The table below lists the outward shift of the neighbours, maximum shift of a host atom and defect formation energy of 8 point defects in crystals that contain selenium, calculated with PET-OMat-S+D3(BJ) in UPET 0.3.1.

```
crystal      crystal structure                                               defect  mean outward shift of neighbours (Å)  max. shift of a host atom (Å)  defect formation energy (eV)
Sb4Te5Se                    Cm           Te vacancy (site 4 of 5), cell of 29 atoms                                  −0.1                           0.34                           1.5
GaIn5Te2Se4               P3m1    Ga-on-Te antisite (site 2 of 2), cell of 36 atoms                                  −0.4                           0.71                           1.6
ZnCdHgSe3                 Imm2                         Hg vacancy, cell of 29 atoms                                  −0.4                           0.46                           2.0
Ga8Se7S                     P1           Ga vacancy (site 7 of 8), cell of 31 atoms                                  −0.3                           1.21                           2.2
Cd6Se5S                   P3m1           Cd vacancy (site 5 of 6), cell of 35 atoms                                  −0.2                           0.23                           3.1
Al4SeS3                   P3m1            S vacancy (site 2 of 3), cell of 31 atoms                                  −0.2                           0.17                           3.9
WMoSeS3                   P3m1                   S-on-Mo antisite, cell of 24 atoms                                   0.1                           0.11                           5.4
HfSeS                     P2/m  Hf vacancy (next to 2 S and 4 Se), cell of 23 atoms                                  −0.1                           0.23                           7.8
```

The defect formation energy ranges from 1.5 eV for the Te vacancy in Sb4Te5Se up to 7.8 eV for the Hf vacancy in HfSeS. A larger maximum shift of a host atom tends to come with a lower defect formation energy in this table. The Ga vacancy in Ga8Se7S does not fit this tendency. Its maximum shift of a host atom is larger than that of the Te vacancy in Sb4Te5Se (1.21 Å against 0.34 Å), yet its defect formation energy is higher (2.2 eV against 1.5 eV).